The table below collects the maximum atomic spin moment and gap between filled and empty levels of 13 point defects in crystals that contain silicon, all of which were calculated at the HSE06 level with the unnamed plane-wave code. Before these calculations, all structures were relaxed using r2SCAN.

| crystal | crystal structure | defect | max. spin moment of an atom (μB) | gap between filled and empty levels (eV) |
|---|---|---|---|---|
| BeSiN2 | Pna2_1 | Bi-doped, cell of 64 atoms | 0.196 | 1.4 |
| MgCu2SiS4 | Pmn2_1 | Cl-doped, cell of 32 atoms | 0.280 | 1.6 |
| RuSi | P2_13 | Rh-doped, cell of 32 atoms | 0.291 | 0.0 |
| ZrSiO4 | I4_1/a | B-doped, cell of 60 atoms | 0.194 | 0.6 |
| Si5GeN8 | I-4 | 10% Al | 0.071 | 0.0 |
| SiC | P6_3mc | C interstitial, cell of 73 atoms | 0.235 | 1.2 |
| HfSiO4 | I4_1/amd | V-doped, cell of 48 atoms | 0.764 | 2.7 |
| SiO2 | P4_12_12 | 25% Fe | 3.247 | 2.1 |
| Tl2HgSiTe4 | I-42m | H interstitial, cell of 33 atoms | 0.199 | 0.4 |
| CdSiN2 | Pna2_1 | C-doped, cell of 32 atoms | 0.384 | 1.2 |
| Si3GeO8 | C2 | B-doped, cell of 48 atoms | 0.339 | 1.2 |
| SiGe3O8 | C2/m | Si vacancy, cell of 47 atoms | 0.717 | 1.6 |
| ZnSiO3 | R-3 | B-doped, cell of 40 atoms | 0.232 | 0.0 |

Taken together, the entries show the maximum atomic spin moment growing with the gap between filled and empty levels in most cases, so that a larger gap between filled and empty levels mostly goes with a larger maximum atomic spin moment. One pair that goes against it is Bi-doped BeSiN2 and Rh-doped RuSi. Although Bi-doped BeSiN2 has the larger gap between filled and empty levels, 1.4 eV compared with 0.0 eV, its maximum atomic spin moment of 0.196 μB is smaller than the 0.291 μB of Rh-doped RuSi. Likewise, Cl-doped MgCu2SiS4 has a larger gap between filled and empty levels than C-doped CdSiN2, with 1.6 eV against 1.2 eV, but its maximum atomic spin moment of 0.280 μB is nonetheless smaller than that of C-doped CdSiN2, which is 0.384 μB. The maximum atomic spin moment spans the range from 0.071 μB for Si5GeN8 with 10% Al to 3.247 μB for SiO2 with 25% Fe.